A table of band gap and mean nearest-neighbour distance for crystals that contain oxygen

Using HSE06 in the unnamed code, we calculated the band gap and mean nearest-neighbour distance of 16 crystals that contain oxygen, and the results are listed below.

| crystal | structure | band gap (eV) | mean nearest-neighbour distance (Å) |
|---|---|---|---|
| CO2 | I-42d | 10.06 | 1.3828 |
| MgSiO3 | Cmcm | 7.10 | 1.8395 |
| Ta2O5 | C2/c | 4.73 | 1.8871 |
| Ga2O3 | Pbcn | 4.32 | 1.9336 |
| Zr2TiGeO8 | Cmm2 | 3.85 | 1.9445 |
| MgHfO3 | R-3 | 6.77 | 2.0356 |
| BaTiO3 | R-3 | 5.27 | 2.0372 |
| Zn3CdHg2O6 | Cm | 1.81 | 2.0441 |
| CaYFe2O5 | P4/mmm | 0.00 | 2.0906 |
| InAgO2 | R-3m | 1.63 | 2.1074 |
| Ba2ZrGeO6 | P4/mmm | 3.47 | 2.1316 |
| CaHf2PbO6 | Imm2 | 4.49 | 2.1533 |
| ScTaPb2O6 | Fm-3m | 3.65 | 2.1677 |
| Cd3HgO4 | Pm-3m | 0.00 | 2.3725 |
| YCuSeO | P4/nmm | 2.39 | 2.3732 |
| BaO | NiAs type | 3.81 | 2.7360 |

Zr2TiGeO8 and BaO have nearly the same band gap (3.85 eV and 3.81 eV), but their mean nearest-neighbour distance differs clearly: 1.9445 Å against 2.7360 Å. A larger band gap mostly comes with a smaller mean nearest-neighbour distance in this table, though not in every case. Counterexample: BaO, band gap 3.81 eV, mean nearest-neighbour distance 2.7360 Å, against CaYFe2O5, band gap 0.00 eV, mean nearest-neighbour distance 2.0906 Å. The band gap is larger for BaO, the mean nearest-neighbour distance larger.